The table lists the bulk modulus, density and elastic constant C11 of 16 crystals of three elements, calculated with PET-OMat-S in UPET.

```
crystal                    bulk modulus (GPa)  density (g/cm³)  C11 (GPa)
FeNi6Sb (P4/mmm)                        176.7              9.2     257.89
NiAuSn2 (P3m1)                           89.2             10.1     114.46
Ba2SbI (P3m1)                            17.6              4.1      27.64
GdMgCo4 (F-43m)                         104.8              8.0     140.16
NdNiO3 (cubic perovskite)               163.4              7.5     320.39
TaW3N4 (P-3m1)                          353.2             15.6     627.60
CoNi2Pt2 (R3m)                          211.9             14.4     371.56
ZnSiO3 (R-3)                            181.4              5.0     399.72
LiPdPt6 (P4/mmm)                        201.7             17.8     274.08
RhRu3N (Pm-3m)                          275.1             11.0     508.98
GdAgPb (P6_3/mmc)                        56.4             10.2     113.92
FeRu2Pb (Heusler)                       189.2             12.2     253.08
AlGaBi2 (I-42d)                          35.3              6.3      54.22
Sc3HfCu8 (R3m)                          108.1              7.6     166.53
ZrTa2N3 (P-6)                           269.1             11.3     456.27
AlCuAg (half-Heusler)                    86.0              6.4      94.02
```

The lowest density, 4.1 g/cm³, belongs to Ba2SbI, and the highest, 17.8 g/cm³, to LiPdPt6. Ordered by density, the crystals fall roughly into the same order of bulk modulus. One departure from this trend concerns GdAgPb and ZnSiO3. Although the density of GdAgPb is higher (10.2 g/cm³ versus 5.0 g/cm³), its bulk modulus is lower (56.4 GPa versus 181.4 GPa).